Listed here are 12 crystals of space group I4/mmm with their degree of spin polarisation near the Fermi level and density of states near the Fermi level. The values come from calculations with PBEsol, run in VASP.

```
crystal   degree of spin polarisation (%)  DOS within 0.2 eV of the Fermi level (states/eV per atom)
Co2Cu2Ru                             33.8                                                        1.0
Co4Pd                                71.3                                                        1.1
CdFe4P4S                             15.9                                                        0.7
Gd2SbO2                               6.3                                                        0.1
Al3Fe2                               18.6                                                        0.9
Fe2PdPt5                             42.6                                                        1.2
RbFe2Bi2                             11.0                                                        0.5
Mn3Al                                47.9                                                        1.0
Co3Pd2                               67.9                                                        1.0
Pr2ZnO4                              98.2                                                        1.9
RbFe2As2                             65.5                                                        0.8
TbNi2B2C                             71.4                                                        1.4
```

Of the crystals listed, Pr2ZnO4 has the highest density of states near the Fermi level, 1.9 states/eV per atom, and Gd2SbO2 the lowest, 0.1 states/eV per atom. In most cases, a crystal whose degree of spin polarisation near the Fermi level is higher also has a higher density of states near the Fermi level. Compared with Fe2PdPt5, Co3Pd2 has a higher degree of spin polarisation near the Fermi level, 67.9 % against 42.6 %. Even so, its density of states near the Fermi level of 1.0 states/eV per atom is lower than that of Fe2PdPt5, 1.2 states/eV per atom.